Listed below are 9 crystals with the rock-salt structure that contain sulfur together with their lattice parameter a, transverse speed of sound, elastic constant C11 and elastic constant C12. The values come from PET-OMat-S calculations performed in UPET.

```
crystal,a (Å),transverse speed of sound (km/s),C11 (GPa),C12 (GPa)
SnS,5.8485,2.202,129.5,15.1
LaS,5.8785,2.349,182.9,25.1
BaS,6.4578,2.404,89.7,17.4
YS,5.5265,2.410,216.4,30.3
CeS,5.6945,2.569,205.9,7.0
NiS,4.7264,2.693,234.5,61.7
GeS,5.4376,2.942,160.1,15.5
ScS,5.2215,3.332,219.9,36.1
MgS,5.2262,4.422,135.7,39.0
```

Of all entries, MgS shows the highest transverse speed of sound (4.422 km/s). At the other end stands SnS, with 2.202 km/s. In general, the lattice parameter a falls as the transverse speed of sound rises, though not in every case. A case that does not fit is the comparison of BaS (transverse speed of sound 2.404 km/s, lattice parameter a 6.4578 Å) with SnS (transverse speed of sound 2.202 km/s, lattice parameter a 5.8485 Å), where the higher transverse speed of sound is accompanied by a larger lattice parameter a.